# Density of states near the Fermi level and defect formation energy, calculated for nitrogen vacancies

The table gives density of states near the Fermi level and defect formation energy for 7 nitrogen vacancies, calculated with PBEsol in SIESTA.

```
crystal  crystal structure                                               defect  DOS within 0.4 eV of the Fermi level (states/eV per atom)  defect formation energy (eV)
In2PN                 P3m1                          N vacancy, cell of 35 atoms                                                       0.17                           0.8
MoN                WC type                          N vacancy, cell of 35 atoms                                                       0.47                           0.9
TiVCN                  R3m                          N vacancy, cell of 27 atoms                                                       0.44                           2.4
HfMoN2               P-6m2  N vacancy (next to 2 Hf and 3 Mo), cell of 31 atoms                                                       0.46                           2.4
Zr2HfN3               Cmcm  N vacancy (next to 3 Hf and 3 Zr), cell of 23 atoms                                                       0.34                           4.1
TiMoN2                P3m1            N vacancy (site 1 of 4), cell of 31 atoms                                                       0.48                           4.2
NbN                WC type                          N vacancy, cell of 35 atoms                                                       0.23                           5.3
```

Across these crystals, defect formation energy and density of states near the Fermi level appear unrelated.